We calculated volume per atom, density and formation energy for 10 crystals of space group Amm2 with PBEsol, using Quantum ESPRESSO, and put the results in the table below. The mean atomic mass follows directly from the chemical formula, so no calculation was needed for it. Keep in mind that some of these crystals exist only on paper, and calculations of this kind can't say whether every one of them can be made.

| crystal | volume per atom (Å³) | density (g/cm³) | formation energy (eV/atom) | mean atomic mass (u) |
|---|---|---|---|---|
| RbNbS3 | 23.553 | 3.9 | -1.03 | 54.9 |
| Hf2In3Au3 | 19.407 | 13.8 | -0.27 | 161.5 |
| Ti2Mo2Si5Ge3 | 14.137 | 6.3 | -0.44 | 53.8 |
| RbBC7 | 13.694 | 2.4 | -0.12 | 20.0 |
| TaWO5 | 13.496 | 7.8 | -2.45 | 63.5 |
| Ni5AuSn2 | 13.395 | 11.3 | -0.14 | 91.0 |
| Ga4PN3 | 13.392 | 5.5 | -0.33 | 44.0 |
| Y3Sc6GaN10 | 12.126 | 5.1 | -1.76 | 37.3 |
| Nb3V2N5 | 9.763 | 7.7 | -1.32 | 45.1 |
| CoCuBC | 8.035 | 7.5 | 0.34 | 36.3 |

Sorting by formation energy doesn't put mean atomic mass in any recognisable order here. The range of formation energy runs from -2.45 eV/atom for TaWO5 up to 0.34 eV/atom for CoCuBC.